## Calculated surface energy and mean nearest-neighbour distance for films with (110) faces

This table holds calculated surface energy and mean nearest-neighbour distance for 18 films with (110) faces. The method was SevenNet-0+D3(BJ), and the program SevenNet.

```
crystal,crystal structure,film,surface energy (J/m²),mean nearest-neighbour distance (Å)
Cs3I2Br(110),P4/mmm,9.4 Å,0.165,3.82
RbI(110),CsCl type,18.5 Å,0.192,3.78
Cs2TiBr2Cl4(110),Imm2,6.0 Å,0.132,2.67
GaSb(110),zinc blende,12.8 Å,0.591,2.64
ScNiSb(110),half-Heusler,6.4 Å,1.551,2.55
InP(110),zinc blende,16.6 Å,0.749,2.54
MgSe(110),zinc blende,10.5 Å,0.707,2.53
SrO(110),rock salt,5.4 Å,1.482,2.52
LaOF(110),half-Heusler,10.2 Å,0.907,2.39
YScN2(110),P4/mmm,4.7 Å,1.304,2.20
ZrNF(110),half-Heusler,5.5 Å,1.296,2.18
Ba2YNbO6(110),Fm-3m,11.9 Å,1.415,2.18
ZrTiO4(110),C2/m,7.3 Å,0.798,1.91
SrB6(110),Pm-3m,8.9 Å,2.637,1.88
Mg2As2O7(110),C2/m,5.1 Å,0.816,1.77
Al2O3(110),C2/m,8.6 Å,2.169,1.77
Sc2Si2O7(110),C2/m,15.2 Å,1.151,1.72
BeO(110),P4_2/mnm,11.4 Å,3.898,1.55
```

A higher surface energy mostly goes together with a smaller mean nearest-neighbour distance in this table. ScNiSb(110) and ZrTiO4(110) do not follow the tendency. The surface energy is 1.551 J/m² for ScNiSb(110) and 0.798 J/m² for ZrTiO4(110), so higher for ScNiSb(110), while the mean nearest-neighbour distance of ScNiSb(110) (2.55 Å) is larger than that of ZrTiO4(110) (1.91 Å). The surface energy ranges from 0.132 J/m² for Cs2TiBr2Cl4(110) to 3.898 J/m² for BeO(110).